For 10 crystals that contain antimony we collect here the volume per atom and density, obtained from calculations with PBE in VASP 6.6.1. Only the mean atomic mass is not a calculated quantity here. It is determined by the chemical formula.

| crystal | structure | mean atomic mass (u) | volume per atom (Å³) | density (g/cm³) |
|---|---|---|---|---|
| In3Sb | Pmm2 | 116.55 | 27.98 | 6.92 |
| Al3InSb4 | P3m1 | 85.35 | 31.62 | 4.48 |
| Ga2Sb | Cmcm | 87.07 | 24.84 | 5.82 |
| In3Sb2As | P6_3mc | 110.48 | 34.17 | 5.37 |
| Sb8H | Pm-3m | 108.34 | 26.72 | 6.73 |
| TiSb2N3 | R-3m | 55.57 | 14.32 | 6.44 |
| K2SiSb3 | R-3m | 78.59 | 29.62 | 4.41 |
| In2SbN | P-6m2 | 91.35 | 20.20 | 7.51 |
| ZnSbO2 | P6_3/mmc | 54.78 | 14.00 | 6.50 |
| BiSbP2 | P-1 | 98.17 | 29.53 | 5.52 |

There is a general tendency for the density to be lower where the volume per atom is larger. Compare In3Sb with TiSb2N3. Although In3Sb has the larger volume per atom (27.98 Å³ versus 14.32 Å³), its density of 6.92 g/cm³ is higher than that of TiSb2N3, which is 6.44 g/cm³. Density is the mean atomic mass divided by the volume per atom. For In3Sb the larger volume is outweighed by the heavier atoms, with a mean mass of 116.55 u compared with 55.57 u for TiSb2N3, and so In3Sb is denser. The density spans a range from 4.41 g/cm³ for K2SiSb3 to 7.51 g/cm³ for In2SbN.